**Calculated maximum atomic spin moment, density and mean nearest-neighbour distance for a set of crystals that contain platinum**

VASP calculations with optB88-vdW give the maximum atomic spin moment, density and mean nearest-neighbour distance of the 7 crystals that contain platinum listed here.

```
crystal             max. spin moment of an atom (μB)  density (g/cm³)  mean nearest-neighbour distance (Å)
CoCu2Pt (R3m)                                   1.72             12.2                                 2.56
LaNi4Pt (Cmmm)                                  0.28             10.4                                 2.54
FeNiPt2 (Pmmm)                                  2.97             15.3                                 2.66
NiPdPt2 (Pmmm)                                  0.73             15.9                                 2.69
NiPt3 (Cu3Au type)                              0.72             18.2                                 2.75
Fe2CoPt (P-6m2)                                 2.71             11.8                                 2.52
FeNi6Pt (P4/mmm)                                2.82             10.8                                 2.50
```

Among these crystals, NiPt3 shows the highest density and LaNi4Pt the lowest, with 18.2 g/cm³ and 10.4 g/cm³. A higher density tends to go with a larger mean nearest-neighbour distance. The trend does not hold for Fe2CoPt and LaNi4Pt: with a higher density (11.8 g/cm³ against 10.4 g/cm³), Fe2CoPt has a smaller mean nearest-neighbour distance (2.52 Å against 2.54 Å).